**Density of states near the Fermi level and Fermi velocity of crystals of space group R-3m**

Density of states near the Fermi level and Fermi velocity were calculated for 9 crystals of space group R-3m with r2SCAN in VASP and are collected below. Crystal structures were relaxed with PBEsol before these calculations. Note on mean atomic mass: derived from the formula only.

| crystal | mean atomic mass (u) | DOS within 0.2 eV of the Fermi level (states/eV per atom) | mean Fermi velocity (×10⁵ m/s) |
|---|---|---|---|
| LiWO2 | 56 | 0.208 | 7.7 |
| B2PN | 17 | 0.230 | 10.8 |
| MgSi2 | 27 | 0.241 | 7.8 |
| Zn3Au | 98 | 0.257 | 10.6 |
| HfNbC2 | 74 | 0.296 | 6.8 |
| MnCo3 | 58 | 0.578 | 4.8 |
| IrRu | 147 | 0.855 | 7.3 |
| RhRu | 102 | 0.969 | 6.4 |
| CoRu | 80 | 1.261 | 4.1 |

Of all entries, CoRu has the highest density of states near the Fermi level and LiWO2 the lowest (1.261 states/eV per atom and 0.208 states/eV per atom). Where the density of states near the Fermi level is higher, the Fermi velocity is mostly lower. Counterexample: density of states near the Fermi level of Zn3Au is higher than that of LiWO2 (0.257 states/eV per atom, 0.208 states/eV per atom), yet the Fermi velocity of Zn3Au is higher (10.6 ×10⁵ m/s, 7.7 ×10⁵ m/s). Down the group, density of states near the Fermi level falls at each step: CoRu 1.261 states/eV per atom, RhRu 0.969 states/eV per atom, IrRu 0.855 states/eV per atom. Averaged over the 3 crystals that contain ruthenium, the density of states near the Fermi level is 1.028 states/eV per atom. Over the rest it is 0.302 states/eV per atom.